Crystals of space group R3m: calculated density and volume per atom

In the table below are the density and volume per atom of 15 crystals of space group R3m. These values were not taken from elsewhere but calculated by us with PBE in the unnamed code. Unlike the other columns, the mean atomic mass was not calculated but taken from the formula of each crystal.

```
crystal,density (g/cm³),mean atomic mass (u),volume per atom (Å³)
KSi2,1.982,31.76,26.6
Si3Ge,3.076,39.22,21.2
Mg5Te2,3.422,53.82,26.1
Si2Ge,3.510,42.93,20.3
CsI,3.562,129.91,60.6
GaP,4.009,50.35,20.9
Na3YbGeSe,4.162,65.60,26.2
Ti4C3,4.268,32.50,12.6
TiMoSi6,4.348,39.04,14.9
MgSn2N2,4.596,57.95,20.9
Zr2F,4.637,67.15,24.0
GeSe5,4.967,77.91,26.1
Nb2Br,7.260,88.57,20.3
TlSe2,7.640,120.77,26.2
PbSe,7.933,143.09,29.9
```

There is a general tendency for the mean atomic mass to be higher where the density is higher, even if not every crystal follows it. Against this trend, Ti4C3 combines a higher density than Mg5Te2 (4.268 g/cm³ versus 3.422 g/cm³) with a mean atomic mass that is lower (32.50 u versus 53.82 u). The comparison between Mg5Te2 and Ti4C3 is decided by the space each atom occupies. The atoms of Mg5Te2 are heavier, but with a volume per atom of 26.1 Å³ against 12.6 Å³ they are spread out enough that Mg5Te2 ends up the less dense crystal, since density is the mean atomic mass divided by the volume per atom. The comparison of MgSn2N2 with CsI also runs against the trend, since MgSn2N2 reaches a higher density (4.596 g/cm³ versus 3.562 g/cm³) but its mean atomic mass (57.95 u) is lower than that of CsI (129.91 u). The lower density of CsI compared with MgSn2N2 comes despite its heavier atoms. The explanation lies in the volume per atom, which is 60.6 Å³ for CsI and 20.9 Å³ for MgSn2N2, and because density is mass over volume per atom, the extra room outweighs the extra mass. The mean atomic mass of Si2Ge and of CsI differs clearly (42.93 u and 129.91 u) even though their density is nearly identical (3.510 g/cm³ and 3.562 g/cm³). If we group together the 4 crystals that contain selenium, their mean density comes to 6.175 g/cm³, while the other crystals average 4.061 g/cm³. Of all the entries, PbSe shows the highest density, namely 7.933 g/cm³, and KSi2 the lowest, namely 1.982 g/cm³.